Using VASP with r2SCAN, we calculated the volumes per atom of 11 crystals of space group Ama2 that contain selenium, and the results are collected in the table. The mean atomic mass needs no calculation beyond the formula itself.

```
crystal       mean atomic mass (u)  volume per atom (Å³)
BaMgSe2O7                       39                13.099
GaCuSiSe4                       68                23.375
BeCu2SnSe4                      71                21.724
ZnCu2GeSe4                      73                21.791
ZrZnCu2Se4                      75                21.382
MgAg2GeSe4                      79                26.040
CdAg2SnSe2S2                    84                26.620
CdCu2SnSe4                      84                24.700
CdAg2SnSe4                      95                28.323
CuAgHgSnSe4                    101                26.479
Ag2HgGeTe3Se                   119                30.831
```

Ag2HgGeTe3Se has the largest volume per atom in the table, at 30.831 Å³, and BaMgSe2O7 the smallest, at 13.099 Å³. Sorting by volume per atom shows a tendency: the larger the volume per atom, the higher the mean atomic mass, with some departures.

For GaCuSiSe4 (volume per atom 23.375 Å³, mean atomic mass 68 u) and ZrZnCu2Se4 (volume per atom 21.382 Å³, mean atomic mass 75 u), the tendency fails: the larger volume per atom belongs to GaCuSiSe4, yet its mean atomic mass is lower. Crystals that contain silver, 5 in all, reach a mean volume per atom of 27.659 Å³. The remaining ones come to 21.012 Å³.